This table holds calculated ionisation energy and minimum direct gap for 16 films that contain nitrogen. I ran the calculations in GPAW at the PBEsol level. For the structures I relied on a prior relaxation with PBE.

| crystal | crystal structure | film | ionisation energy (eV) | minimum direct gap (eV) |
|---|---|---|---|---|
| BN(11-20) | wurtzite | 3.8 Å | 6.1 | 2.653 |
| Al5Ga2N7(11-20) | – | 11 Å, Ga at the surface | 6.1 | 2.594 |
| ScAl2Ga3N6(10-10) | P31m | 14.6 Å | 6.0 | 2.236 |
| LiNO2(110) | Imm2 | 13.9 Å | 6.0 | 2.031 |
| AlGaPN(11-20) | R3m | 3.5 Å | 5.9 | 2.616 |
| GaAl3N4(11-20) | P3m1 | 6.3 Å | 5.9 | 2.448 |
| GaN(110) | zinc blende | 9.6 Å | 5.9 | 1.590 |
| GaInN2(100) | Pmn2_1 | 6.8 Å | 5.6 | 0.922 |
| Ga2PN(11-20) | P3m1 | 7.1 Å | 5.4 | 1.039 |
| InN(10-10) | wurtzite | 6.2 Å | 5.4 | 0.750 |
| GaIn2N3(100) | Cmc2_1 | 15.6 Å | 5.3 | 0.430 |
| AlGaAsN(11-20) | R3m | 7.2 Å | 5.1 | 0.402 |
| AlBPN(11-20) | P3m1 | 11.1 Å | 5.0 | 1.479 |
| B2PN(11-20) | R3m | 8.7 Å | 4.9 | 0.905 |
| ScAlN2(110) | P4/mmm | 8.7 Å | 3.7 | 1.318 |
| ScN(001) | rock salt | 4.5 Å | 3.4 | 0.436 |

In most pairs of crystals, the one with the larger minimum direct gap also has the higher ionisation energy. The tendency does not hold for ScAlN2(110) and InN(10-10). The minimum direct gap of ScAlN2(110) is larger (1.318 eV against 0.750 eV), but its ionisation energy (3.7 eV) is lower than that of InN(10-10) (5.4 eV). The tendency likewise fails for AlBPN(11-20) and GaInN2(100). With 1.479 eV, AlBPN(11-20) has the larger minimum direct gap of the two (GaInN2(100): 0.922 eV), and still its ionisation energy of 5.0 eV is lower than the 5.6 eV of GaInN2(100). In minimum direct gap, GaIn2N3(100) and ScN(001) are almost equal, at 0.430 eV and 0.436 eV. In ionisation energy they are not, at 5.3 eV and 3.4 eV.